Table of mean nearest-neighbour distance, elastic constant C13 and density for crystals of space group P3m1

For 13 crystals of space group P3m1, the mean nearest-neighbour distance, elastic constant C13 and density were calculated with PET-MAD-S 1.6+D3(BJ) using UPET, and the results are collected in the table below. Unlike the other columns, the mean atomic mass requires no calculation, as it is fixed by the formula.

\begin{tabular}{lrrrr}
\hline
crystal & mean nearest-neighbour distance (Å) & mean atomic mass (u) & C13 (GPa) & density (g/cm³) \\
\hline
Al3Ga5S8 & 2.3200 & 42.88 & 11 & 3.318 \\
MgZn3S4 & 2.3372 & 43.59 & 45 & 3.612 \\
Al3Sb2As & 2.5564 & 66.56 & 30 & 4.116 \\
Mg2Cd4TeS5 & 2.5086 & 65.51 & 39 & 4.253 \\
ZnCd3Br2Cl6 & 2.6240 & 64.59 & 10 & 4.344 \\
GaBPN & 1.7747 & 31.38 & 50 & 4.475 \\
BeCdSeS & 2.2866 & 58.11 & 44 & 4.679 \\
Zn2TeS & 2.4049 & 72.60 & 36 & 5.123 \\
Cd2TeS & 2.6061 & 96.12 & 36 & 5.415 \\
Sb2Te2S & 2.9127 & 106.16 & 21 & 5.948 \\
Hf4SeS7 & 2.5510 & 84.78 & 9 & 6.202 \\
Hg2TeS & 2.6213 & 140.21 & 34 & 7.725 \\
GePbC2 & 2.0465 & 75.96 & 48 & 8.394 \\
\hline
\end{tabular}

Crystals with a larger mean nearest-neighbour distance generally have a lower elastic constant C13, although the trend is not without exceptions. Compare Cd2TeS with Al3Ga5S8: the former has the larger mean nearest-neighbour distance, at 2.6061 Å against 2.3200 Å, but its elastic constant C13 of 36 GPa is higher than the 11 GPa of Al3Ga5S8.

Of the crystals listed, GaBPN has the highest elastic constant C13 (50 GPa) and Hf4SeS7 the lowest (9 GPa). Although the mean nearest-neighbour distance of ZnCd3Br2Cl6 (2.6240 Å) is close to that of Hg2TeS (2.6213 Å), their elastic constant C13 differs markedly: 10 GPa against 34 GPa.